### Table of volume per atom and elastic constant C33 for crystals that contain potassium

Calculated volume per atom and elastic constant C33 are given below for 17 crystals that contain potassium. All values were obtained with SevenNet-l3i5 using SevenNet.

| crystal | structure | volume per atom (Å³) | C33 (GPa) |
|---|---|---|---|
| Cs3K2AgSb2 | R-3m | 43.565 | 16 |
| KBrO4 | I4_1/a | 17.621 | 21 |
| KBiF6 | P4_2/mcm | 18.810 | 24 |
| K3As5O9 | P31m | 20.888 | 28 |
| K5Br4Cl | I4/mmm | 36.847 | 29 |
| KCuAs | P6_3/mmc | 25.254 | 37 |
| K2Pb2CS | P3m1 | 28.225 | 41 |
| KBe2BH2O3 | R32 | 12.294 | 45 |
| KN3 | R-3m | 21.445 | 51 |
| KScSiO4 | P6_3 | 17.516 | 65 |
| K2Na3F5 | R-3m | 15.536 | 65 |
| KBiO2 | R-3m | 18.005 | 91 |
| KNaNb2O6 | R3 | 13.363 | 183 |
| KLaRu2O6 | P4/mmm | 12.660 | 251 |
| KGdRu2O6 | P4/mmm | 12.367 | 260 |
| K3Ta2NbO9 | P-3m1 | 13.181 | 293 |
| KNaTa2O6 | P4/mmm | 12.862 | 423 |

Crystals with a larger volume per atom generally have a lower elastic constant C33, though not without exception. The tendency does not hold for K2Pb2CS and KBrO4. Although K2Pb2CS has a larger volume per atom (28.225 Å³, against 17.621 Å³ for KBrO4), its elastic constant C33 of 41 GPa is higher than the 21 GPa of KBrO4. Cs3K2AgSb2 has the largest volume per atom in the table, at 43.565 Å³, while KBe2BH2O3 has the smallest, at 12.294 Å³. KLaRu2O6 and KNaTa2O6 are well matched in volume per atom (12.660 Å³, 12.862 Å³) yet far apart in elastic constant C33 (251 GPa, 423 GPa).